Each row gives the surface energy, minimum direct gap and ionisation energy of one of 10 films that contain chlorine, as calculated with r2SCAN in the unnamed code.

```
crystal         crystal structure    film  surface energy (J/m²)  minimum direct gap (eV)  ionisation energy (eV)
Li5NCl2(11-20)               R-3m   5.4 Å                   0.49                     1.98                     3.2
BaSrBiCl(110)              P4/mmm   9.9 Å                   0.26                     0.75                     3.3
CuCl(110)             zinc blende   9.4 Å                   0.08                     1.47                     5.3
Na3Ag2Cl5(010)               Immm   8.3 Å                   0.21                     2.76                     5.5
LaClO(100)                 P4/nmm  12.4 Å                   0.76                     4.76                     5.9
SrBiClO2(100)                Cmcm   8.5 Å                   1.02                     2.05                     6.0
KCl(110)                rock salt  15.8 Å                   0.30                     5.16                     6.1
LiAgCl2(10-10)               R-3m   6.4 Å                   0.34                     1.79                     6.2
KClO3(11-20)                  R3m   8.6 Å                   0.18                     5.89                     6.7
Li2ClF(110)                P4/mmm  21.2 Å                  -0.28                     7.17                     7.9
```

On the whole, sorting by ionisation energy also sorts by minimum direct gap, with some departures. The tendency fails for LiAgCl2(10-10) and Na3Ag2Cl5(010). Although LiAgCl2(10-10) has the higher ionisation energy (6.2 eV against 5.5 eV), its minimum direct gap is smaller (1.79 eV against 2.76 eV).

One more exception: for CuCl(110) the ionisation energy is higher than for Li5NCl2(11-20), 5.3 eV compared with 3.2 eV, but the minimum direct gap is smaller, 1.47 eV compared with 1.98 eV. Nearly equal ionisation energy does not mean nearly equal minimum direct gap. For SrBiClO2(100) and KCl(110) the ionisation energy is 6.0 eV and 6.1 eV, the minimum direct gap 2.05 eV and 5.16 eV.